I computed the minimum direct gaps of 11 crystals that contain antimony at the PBEsol+D3 level with GPAW, and the table below summarizes the values. I took the geometries from a prior relaxation with r2SCAN+D3(BJ). The mean atomic mass in the table is not a result of the calculations but follows directly from the chemical formula.

| crystal | mean atomic mass (u) | minimum direct gap (eV) |
|---|---|---|
| SbI3 (R-3) | 125.6 | 2.0 |
| NaSbP2Se6 (C2) | 68.1 | 1.3 |
| AuSbP2Se6 (C2) | 85.5 | 1.1 |
| AgSbP2Se6 (C2) | 76.5 | 1.0 |
| CuSbP2Se6 (C2) | 72.1 | 0.9 |
| BiSbTeSe2 (R3m) | 123.3 | 0.5 |
| Bi3SbTeSe3S2 (Cm) | 117.7 | 0.4 |
| Bi3SbTe6 (Cm) | 151.4 | 0.3 |
| Bi3SbTe6 (Pm) | 151.4 | 0.3 |
| Bi2Sb2Te5Se (R3m) | 137.8 | 0.3 |
| BiSbTe2Se (Cm) | 133.0 | 0.2 |

Looking at the minimum direct gaps and mean atomic masses together, a larger minimum direct gap is mostly accompanied by a lower mean atomic mass. For SbI3 and CuSbP2Se6, the trend is reversed: SbI3 has the larger minimum direct gap of the two (2.0 eV and 0.9 eV), but the mean atomic mass of SbI3 (125.6 u) is higher than that of CuSbP2Se6 (72.1 u). Likewise, Bi3SbTe6 (Cm) does not follow the trend when compared with BiSbTe2Se. With a minimum direct gap of 0.3 eV, Bi3SbTe6 (Cm) exceeds the 0.2 eV of BiSbTe2Se, while its mean atomic mass (151.4 u) is higher than the 133.0 u found for BiSbTe2Se. In this set, the minimum direct gap is largest for SbI3 and smallest for BiSbTe2Se.